For 14 crystals of two elements, the shear modulus and elastic constant C12 were calculated with LDA using VASP 6.6.1. The results are tabulated below. No calculation was needed for the mean atomic mass, which followed from the formula.

| crystal | mean atomic mass (u) | shear modulus (GPa) | C12 (GPa) |
|---|---|---|---|
| MoSn2 (P6_222) | 111.1 | 84 | 77.9 |
| KCl (CsCl type) | 37.3 | 16 | 12.4 |
| GaBi (zinc blende) | 139.4 | 23 | 35.6 |
| SiC (zinc blende) | 20.0 | 192 | 141.3 |
| AgBr (zinc blende) | 93.9 | 4 | 43.9 |
| MoS2 (P6_3/mmc) | 53.4 | 46 | 59.4 |
| RuGe (P2_13) | 86.8 | 88 | 170.0 |
| BP (R-3m) | 20.9 | 163 | 71.0 |
| CaLi2 (cubic Laves) | 18.0 | 8 | 13.5 |
| Ag3Sn (Cu3Au type) | 110.6 | 29 | 101.8 |
| ScSe (rock salt) | 62.0 | 49 | 26.0 |
| Cd2C (antifluorite) | 78.9 | 42 | 60.8 |
| CdTe (zinc blende) | 120.0 | 15 | 40.0 |
| TaC (P-62m) | 96.5 | 68 | 269.3 |

Crystals with a higher elastic constant C12 mostly had a higher shear modulus as well. AgBr and KCl went against this tendency. AgBr had the higher elastic constant C12 (43.9 GPa against 12.4 GPa), yet its shear modulus (4 GPa) was lower than that of KCl (16 GPa).